Mean nearest-neighbour distance, density and formation energy across crystals that contain zinc

Here you will find 10 crystals that contain zinc, each with its mean nearest-neighbour distance, density and formation energy as calculated in UPET at the PET-OMat-S level.

| crystal | structure | mean nearest-neighbour distance (Å) | density (g/cm³) | formation energy (eV/atom) |
|---|---|---|---|---|
| ZnSiCl6 | R-3 | 2.2791 | 2.9 | -1.095 |
| ZnCo3NiCu3 | P-6m2 | 2.4945 | 8.8 | 0.082 |
| ZnSnS2 | P-4m2 | 2.4997 | 3.9 | -0.413 |
| Y3ZnTlAs2P2 | Cmm2 | 2.6667 | 4.4 | -0.793 |
| MgZn4Te5 | R3m | 2.6868 | 5.0 | -0.548 |
| ZnCd2Te2Se | P3m1 | 2.6900 | 5.4 | -0.506 |
| ZnCdTe2 | P-4m2 | 2.7374 | 5.5 | -0.460 |
| ZnTlPt2 | P4/mmm | 2.7558 | 15.9 | -0.194 |
| GdZn2 | cubic Laves | 2.9090 | 8.1 | -0.369 |
| CaZn5Te6 | P-31m | 2.9120 | 6.1 | -0.361 |

ZnCo3NiCu3 has the highest formation energy in the table, at 0.082 eV/atom, and ZnSiCl6 the lowest, at -1.095 eV/atom. As a rule, the density and the formation energy go up together here, though not in every case. MgZn4Te5 and ZnSnS2 go against this: MgZn4Te5 has a density of 5.0 g/cm³ and ZnSnS2 one of 3.9 g/cm³, but the formation energy is -0.548 eV/atom for MgZn4Te5 and -0.413 eV/atom for ZnSnS2, so that of MgZn4Te5 is lower.

Calculations of this type leave open whether every one of these crystals can be made, and some have only ever existed on paper.